## Crystals of space group Pmn2_1 compared by mean nearest-neighbour distance, density and formation energy

Below are mean nearest-neighbour distance, density and formation energy of 10 crystals of space group Pmn2_1, calculated with PBE using VASP. The mean atomic mass column is taken from the formula, not calculated.

```
crystal    mean nearest-neighbour distance (Å)  density (g/cm³)  formation energy (eV/atom)  mean atomic mass (u)
ZrPtSi2                                 2.5943            8.925                       −0.71                    86
ZrPdSi2                                 2.5857            6.628                       −0.64                    63
Ir2B3C                                  1.8394           11.602                        0.11                    71
ZrNiSi2                                 2.4657            5.904                       −0.64                    52
ScVSi2                                  2.4897            4.079                       −0.60                    38
InNi2As                                 2.4435            8.252                       −0.24                    77
PtIrSiGe                                2.4558           12.992                       −0.57                   122
Li2AlAuN2                               2.0384            6.103                       −0.41                    44
CoAuSi2                                 2.3547            9.058                       −0.13                    78
InCuSe2                                 2.4888            5.449                       −0.39                    84
```

The largest mean nearest-neighbour distance belongs to ZrPtSi2 (2.5943 Å) and the smallest to Ir2B3C (1.8394 Å). Crystals with a larger mean nearest-neighbour distance mostly have a lower formation energy.

One exception is InNi2As. Its mean nearest-neighbour distance is larger than that of Li2AlAuN2 (2.4435 Å vs 2.0384 Å), but its formation energy is higher (−0.24 eV/atom vs −0.41 eV/atom). InCuSe2 is likewise an exception. Compared with PtIrSiGe, it has the larger mean nearest-neighbour distance (2.4888 Å against 2.4558 Å), while its formation energy (−0.39 eV/atom) is higher than that of PtIrSiGe (−0.57 eV/atom). InNi2As and PtIrSiGe have nearly the same mean nearest-neighbour distance (2.4435 Å, 2.4558 Å) but clearly different formation energy: −0.24 eV/atom vs −0.57 eV/atom.